We calculate the formation energy, volume per atom and net spin moment per atom of 10 crystals that contain germanium with PBE+U, running VASP, and collect the results in this table.

```
crystal      structure  formation energy (eV/atom)  volume per atom (Å³)  net moment per atom (μB)
EuGa2Ge4          Cmcm                      -0.230                 22.94                     1.003
Ba2Ca2GdGe9        R3m                      -0.359                 24.33                     0.522
Sr2Eu3Ge10       P-3m1                      -0.512                 25.50                     0.471
Ni3GeO5         P4/nmm                      -1.461                 11.19                     0.000
NiCuGe2O6         C2/c                      -1.648                 12.34                     0.000
Cd2CoGe2O7     P-42_1m                      -1.706                 14.47                     0.000
MnFe3GeO7         P6_3                      -1.764                 11.60                     0.000
MnCr3GeO7         P6_3                      -1.997                 11.25                     0.000
VGe2PbO7          Ama2                      -2.072                 14.67                     0.091
VCdGeO5           C2/c                      -2.090                 12.25                     0.125
```

The net spin moment per atom and the volume per atom tend to rise together: a larger net spin moment per atom usually comes with a larger volume per atom. The tendency does not hold for EuGa2Ge4 and Sr2Eu3Ge10. Although EuGa2Ge4 has a larger net spin moment per atom (1.003 μB, against 0.471 μB for Sr2Eu3Ge10), its volume per atom of 22.94 Å³ is smaller than the 25.50 Å³ of Sr2Eu3Ge10. The mean net spin moment per atom is 0.031 μB among the 7 crystals that contain oxygen and 0.665 μB among the others.